## Calculated distance to the site's neighbours and substitution energy for point defects in crystals that contain nickel

Below are 9 point defects in crystals that contain nickel with their distance to the site's neighbours and substitution energy, all computed at the MACE-MPA-0 level using MACE 0.3.16.

```
crystal,crystal structure,defect,mean distance to neighbours (Å),substitution energy (eV)
FeNi3,I4/mmm,"Ga-doped, cell of 32 atoms",2.535,-0.6
TaAlNiAg,F-43m,"Co-doped, cell of 32 atoms",2.694,0.1
In3Ni2,P-3m1,"Au-doped, cell of 30 atoms",2.891,0.3
Al3NiCu,P3m1,"Fe-doped, cell of 45 atoms",2.541,0.5
Ni9Sn2Sb,P4/mmm,"Fe-doped, cell of 48 atoms",2.637,0.6
BaNi2P4,I4/mmm,"Ca-doped, cell of 28 atoms",3.526,0.8
Ni4W,I4/m,"Au-doped, cell of 30 atoms",2.640,0.9
CoNiSi4,R-3m,"In-doped, cell of 24 atoms",2.635,1.6
CoNi4Si10,Immm,"Ag-doped, cell of 30 atoms",2.555,3.5
```

No clear link between distance to the site's neighbours and substitution energy appears in these data. Compare Fe-doped Al3NiCu and Ag-doped CoNi4Si10. Their distances to the site's neighbours are close, 2.541 Å and 2.555 Å, yet their substitution energies are 0.5 eV and 3.5 eV. Of all entries, Ag-doped CoNi4Si10 has the highest substitution energy, at 3.5 eV, and Ga-doped FeNi3 the lowest, at −0.6 eV. All defects are taken as neutral. Their energies refer to atoms exchanged with the pure elements.